The table below lists the defect formation energy and gap between filled and empty levels of 8 point defects in crystals that contain selenium, calculated with PBE in GPAW.

| crystal | crystal structure | defect | defect formation energy (eV) | gap between filled and empty levels (eV) |
|---|---|---|---|---|
| Zn2Cd2Te3Se | Pmm2 | Te-on-Se antisite, cell of 32 atoms | 0.351 | 0.67 |
| Bi2Sb2Te3Se3 | – | Sb vacancy (next to 1 Se and 5 Te), sheet, cell of 19 atoms | 1.595 | 0.00 |
| Se | P3_121 | O interstitial, −0.8% biaxial strain in the (0001) plane, cell of 28 atoms | 0.162 | 0.17 |
| GaAuGeSe4 | I-4 | Ge-on-Se antisite, cell of 35 atoms | 1.535 | 0.35 |
| Mg4TeSeS2 | P3m1 | Te-on-Se antisite, cell of 32 atoms | 1.006 | 1.41 |
| Zn2TeSe | P3m1 | Zn vacancy (next to 4 Se), cell of 31 atoms | 2.659 | 0.00 |
| Bi2SeO2 | I4/mmm | Bi-on-Se antisite, cell of 25 atoms | 2.508 | 0.00 |
| Cd5Se2S3 | R3m | S vacancy (site 1 of 3), cell of 29 atoms | 2.731 | 0.77 |

Across the table, the gap between filled and empty levels gave no clear indication of the defect formation energy.

All defects were treated as neutral. Their energies refer to atoms exchanged with the pure elements.